Computed ionisation energy, minimum direct gap and electron affinity for sheets that contain sulfur

We worked through 14 sheets that contain sulfur in VASP 6.6.1, computing the ionisation energy, minimum direct gap and electron affinity of each with HSEsol, and the results went into the table below. We did not relax the structures in these runs. That had been done beforehand with PBE+D3(BJ).

| crystal | form | ionisation energy (eV) | minimum direct gap (eV) | electron affinity (eV) |
|---|---|---|---|---|
| GaS | single layer | 6.908 | 3.65 | 3.623 |
| WMoS4 | single layer | 6.269 | 2.39 | 3.880 |
| MoS2 | parallel, S over S | 6.181 | 2.39 | 4.008 |
| Bi2S2O | single layer | 5.386 | 1.23 | 4.154 |
| ScBiS3 | single layer | 7.000 | 3.00 | 4.221 |
| GaInS2 | 2 layers | 6.790 | 2.43 | 4.377 |
| InS | 2 layers | 6.670 | 2.25 | 4.460 |
| TiS3 | single layer | 5.882 | 1.10 | 4.780 |
| PtS2 | 5 layers | 5.725 | 1.50 | 4.979 |
| HfSeS | 2 layers | 6.329 | 1.37 | 5.024 |
| Sb2S3 | single layer | 6.175 | 1.34 | 5.039 |
| SnS2 | turned 180°, S over S | 7.370 | 2.49 | 5.163 |
| ZrS2 | parallel, S over a deeper S | 6.942 | 2.49 | 5.200 |
| In2S3 | parallel, S over a deeper S | 7.344 | 1.84 | 5.817 |

There was a rough trend: a higher ionisation energy tended to come with a larger minimum direct gap. Take In2S3 and GaInS2. In2S3 had a higher ionisation energy (7.344 eV vs. 6.790 eV) but a smaller minimum direct gap (1.84 eV vs. 2.43 eV), which went against the trend. GaS had an ionisation energy of 6.908 eV and ZrS2 one of 6.942 eV, nearly equal, yet the minimum direct gap of GaS was 3.65 eV and that of ZrS2 was 2.49 eV. The largest minimum direct gap in the table belonged to GaS (3.65 eV), and the smallest minimum direct gap belonged to TiS3 (1.10 eV).